**Results for crystals that contain aluminium: volume per atom and formation energy**

For 17 crystals that contain aluminium, the volume per atom and formation energy were calculated with PET-OMat-S, using UPET, and the results are collected in the table.

| crystal | volume per atom (Å³) | formation energy (eV/atom) |
|---|---|---|
| Sc5AlN6 (C2/m) | 11.06 | -1.80 |
| ScAlN2 (P4/nmm) | 10.16 | -1.53 |
| Sc3AlGaN5 (Imm2) | 10.61 | -1.39 |
| Sc2Al2InN5 (Immm) | 10.75 | -1.08 |
| Ti3AlN (Pm-3m) | 14.08 | -0.98 |
| V3Al3N8 (R3) | 11.64 | -0.86 |
| Al2GaInS6 (R3) | 19.03 | -0.74 |
| Al2GaP3 (Cmc2_1) | 20.89 | -0.55 |
| Al5GaAs6 (Pmm2) | 23.59 | -0.46 |
| Lu2Al8Co (P4/mmm) | 17.46 | -0.43 |
| Al3Ni4 (I4/mmm) | 12.16 | -0.41 |
| Al6CoNiRu (P3m1) | 15.74 | -0.35 |
| AlFe3 (Fm-3m) | 11.75 | -0.19 |
| AlIn7Sb7As (Pm) | 34.81 | -0.12 |
| InAlSb2 (Ima2) | 33.23 | -0.11 |
| Al2Cu (I4/mmm) | 14.50 | -0.10 |
| AlSb (rock salt) | 23.75 | 0.08 |

In most pairs of crystals, the one with the higher formation energy also has the larger volume per atom. The tendency does not hold for AlFe3 compared with Al2GaInS6. With -0.19 eV/atom its formation energy is higher than the -0.74 eV/atom of Al2GaInS6, while its volume per atom of 11.75 Å³ is smaller than 19.03 Å³.

The largest volume per atom in this set belongs to AlIn7Sb7As (34.81 Å³) and the smallest to ScAlN2 (10.16 Å³). The 3 crystals that contain antimony have a mean volume per atom of 30.60 Å³, the others one of 14.53 Å³.